### Crystals that contain oxygen, calculated densities of states near the Fermi level

The table below lists the densities of states near the Fermi level of 11 crystals that contain oxygen, calculated with LDA (VWN) in FLEUR MaX-R8.1. The geometries used here come from an earlier relaxation with r2SCAN. Unlike the other columns, the mean atomic mass is simply worked out from the formula.

```
crystal             mean atomic mass (u)  DOS within 0.2 eV of the Fermi level (states/eV per atom)
LiO (P6_3/mmc)                        11                                                        1.2
Sc2CO (R-3m)                          29                                                        0.1
CaCrO2 (P4/mmm)                       31                                                        0.8
RuSiO4 (Cmmm)                         32                                                        0.4
SrCaRu2O6 (P4/mmm)                    43                                                        0.7
MoO2 (P4_2/mnm)                       43                                                        0.3
MgCd2TeO6 (Fm-3m)                     47                                                        0.0
IrRuO4 (Cmmm)                         60                                                        0.5
AlRuBi2O6 (R-3)                       64                                                        0.5
NbFePb2O6 (P4/mmm)                    66                                                        0.3
Ag2O (CdI2 type)                      77                                                        0.6
```

LiO has the highest density of states near the Fermi level in the table, 1.2 states/eV per atom, and MgCd2TeO6 the lowest, 0.0 states/eV per atom. In this table, the density of states near the Fermi level and the mean atomic mass show no clear relation.